### Computed maximum atomic spin moment and gap between filled and empty levels for point defects in crystals that contain tantalum

We calculated the maximum atomic spin moment and gap between filled and empty levels of 10 point defects in crystals that contain tantalum with PBEsol in CP2K and list the results below. Structural relaxation preceded these calculations and used PBE.

| crystal | crystal structure | defect | max. spin moment of an atom (μB) | gap between filled and empty levels (eV) |
|---|---|---|---|---|
| TaCu3Se4 | P-43m | Cu-on-Ta antisite, cell of 32 atoms | 0.3 | 0.000 |
| TaNO | P2_1/c | C-doped, cell of 24 atoms | 0.4 | 0.000 |
| YTaO4 | P2/c | Y vacancy, cell of 23 atoms | 0.6 | 0.123 |
| TaInSi2O8 | I-4m2 | Pb-doped, cell of 48 atoms | 0.6 | 0.123 |
| Lu2TaNbO8 | P2 | P-doped, cell of 24 atoms | 0.7 | 0.446 |
| TaNbAl2N4O2 | P1 | 12.5% C | 0.7 | 0.914 |
| Sr4TaAlO8 | C2/m | 12.5% N | 0.8 | 0.554 |
| TaNbO5 | P2_1/m | P-doped, cell of 28 atoms | 0.9 | 0.701 |
| Li2TaNbO6 | R3 | Ta vacancy, cell of 39 atoms | 1.0 | 0.000 |
| TaCrO4 | Cmmm | Sn-doped, −3% biaxial strain in the (001) plane, cell of 24 atoms | 2.8 | 0.000 |

Splitting the table into the 4 crystals that contain niobium and the rest gives a mean gap between filled and empty levels of 0.515 eV for the first group and 0.133 eV for the second. Knowing the maximum atomic spin moment of a crystal in this set says little about its gap between filled and empty levels.